Calculated maximum shift of a host atom and density of states near the Fermi level of nitrogen vacancies

Calculations with Quantum ESPRESSO at the PBEsol level yielded the maximum shift of a host atom and density of states near the Fermi level reported below for 8 nitrogen vacancies.

| crystal | crystal structure | defect | max. shift of a host atom (Å) | DOS within 0.4 eV of the Fermi level (states/eV per atom) |
|---|---|---|---|---|
| TaWMo2N4 | P3m1 | N vacancy (next to 1 Mo and 3 W), cell of 31 atoms | 0.118 | 0.6 |
| Zr3N2 | R-3c | N vacancy, cell of 29 atoms | 0.058 | 0.6 |
| TiMoN | P3m1 | N vacancy, cell of 26 atoms | 0.069 | 0.5 |
| Nb2CN | P-3m1 | N vacancy, +2% biaxial strain in the (0001) plane, cell of 35 atoms | 0.105 | 0.4 |
| WMo3N4 | P-6m2 | N vacancy (next to 6 Mo), cell of 31 atoms | 0.060 | 0.4 |
| TaMoN2 | P-3m1 | N vacancy, cell of 35 atoms | 0.019 | 0.4 |
| Zr2Hf3N5 | Immm | N vacancy (site 3 of 3), cell of 29 atoms | 0.072 | 0.3 |
| ScN | I4/mmm | N vacancy, +1.6% biaxial strain in the (001) plane, cell of 31 atoms | 0.088 | 0.2 |

No systematic connection between the density of states near the Fermi level and the maximum shift of a host atom is apparent in these data. Of all entries, the N vacancy in TaWMo2N4 shows the largest maximum shift of a host atom, 0.118 Å, and the N vacancy in TaMoN2 the smallest, 0.019 Å.